## Density, volume per atom, formation energy and Fermi velocity of crystals of space group Pmm2

The density, volume per atom, formation energy and Fermi velocity shown below were not measured but calculated, with PBEsol in GPAW, for 6 crystals of space group Pmm2.

```
crystal  density (g/cm³)  volume per atom (Å³)  formation energy (eV/atom)  mean Fermi velocity (×10⁵ m/s)
MoSnPbC            8.614                20.911                       0.763                             3.8
TaGeSnC            8.306                19.207                       0.569                             4.7
InBSbN             6.139                17.675                      -0.007                             7.4
Cu2AgAu           12.362                14.505                       0.065                             9.3
CoPtW2            18.419                14.012                      -0.095                             4.5
VWN2              11.750                 9.285                      -0.879                             4.0
```

If we sort the table by formation energy, MoSnPbC comes out on top with 0.763 eV/atom, and VWN2 sits at the bottom with -0.879 eV/atom. The volume per atom and the formation energy generally go up together here: where the volume per atom is larger, the formation energy is usually higher too. We should not expect the rule to hold for every pair. For InBSbN and Cu2AgAu, the volume per atom values are 17.675 Å³ and 14.505 Å³, so InBSbN has the larger one, but the formation energy values are -0.007 eV/atom and 0.065 eV/atom, and the formation energy of InBSbN is lower. It is worth remembering that such calculations say nothing about whether each of these crystals can be produced, and a few of them exist only on paper.